Ionisation energy, electron affinity and band gap of films with (11-20) faces that contain carbon

We calculate the ionisation energy, electron affinity and band gap of 11 films with (11-20) faces that contain carbon with LDA, using CP2K 2026.2, and collect the results in the table below. The calculations start from structures relaxed with PBEsol.

| crystal | crystal structure | film | ionisation energy (eV) | electron affinity (eV) | band gap (eV) |
|---|---|---|---|---|---|
| ZrSiC2(11-20) | P3m1 | 6.6 Å | 4.136 | 3.95 | 0.19 |
| Si3GeSnC3(11-20) | R3m | 6.7 Å | 4.661 | 4.46 | 0.20 |
| Si2Ge5C(11-20) | P3m1 | 9.4 Å | 4.776 | 4.46 | 0.32 |
| VGaC2(11-20) | P6_3mc | 8.2 Å | 4.745 | 4.39 | 0.35 |
| SiGe6C(11-20) | P3m1 | 3.8 Å | 4.617 | 4.15 | 0.47 |
| In2CS(11-20) | R3m | 7.6 Å | 5.154 | 4.62 | 0.53 |
| GeSn3C2(11-20) | P3m1 | 3.7 Å | 4.941 | 4.38 | 0.56 |
| Si4GeC(11-20) | P3m1 | 3.6 Å | 5.051 | 4.47 | 0.58 |
| Si2GeC(11-20) | P3m1 | 3.4 Å | 4.981 | 4.38 | 0.60 |
| Si7C(11-20) | R3m | 3.7 Å | 5.280 | 4.60 | 0.68 |
| Al2CS(11-20) | R3m | 3.4 Å | 4.834 | 2.94 | 1.89 |

The band gap ranges from 0.19 eV for ZrSiC2(11-20) to 1.89 eV for Al2CS(11-20). Crystals with a higher ionisation energy tend to have a larger band gap as well, although the trend is not strict. Compared with Al2CS(11-20), In2CS(11-20) has a higher ionisation energy (5.154 eV against 4.834 eV) but a smaller band gap (0.53 eV against 1.89 eV), contrary to the trend. Si2Ge5C(11-20) also departs from the trend. It has the higher ionisation energy (4.776 eV against 4.617 eV for SiGe6C(11-20)), yet its band gap is smaller (0.32 eV against 0.47 eV).